We ran PBE calculations in Elk on 17 crystals of space group Pmm2, and what you see in the table are the resulting densities of states near the Fermi level. Just so it's clear, the relaxation of the structures was done earlier, with PBEsol. You get the mean atomic mass straight from the formula, so it isn't a calculated result.

```
crystal     DOS within 0.2 eV of the Fermi level (states/eV per atom)  mean atomic mass (u)
NbCr2MoN4                                                       0.498                    44
NbMoN2                                                          0.388                    54
TaCr2MoN4                                                       0.489                    55
HfSiC2                                                          0.368                    58
TaSiC2                                                          0.351                    58
Ti3TaSi3Ge                                                      0.601                    60
Si2GeSn                                                         0.119                    62
VWC2                                                            0.724                    65
HfMoN2                                                          0.083                    76
Ti2W2Si3Ge                                                      0.405                    78
InSbAsP                                                         0.289                    86
SiGe2Pb                                                         0.073                    95
InAg3                                                           0.286                   110
TaW3Si3Ge                                                       0.552                   111
Ru5Re3                                                          0.751                   133
GeSnPb2                                                         0.261                   151
Ir5Re3                                                          0.706                   190
```

Among these crystals, Ru5Re3 has the highest density of states near the Fermi level, 0.751 states/eV per atom, while SiGe2Pb has the lowest, 0.073 states/eV per atom. If you try to match density of states near the Fermi level against mean atomic mass, nothing systematic comes out here.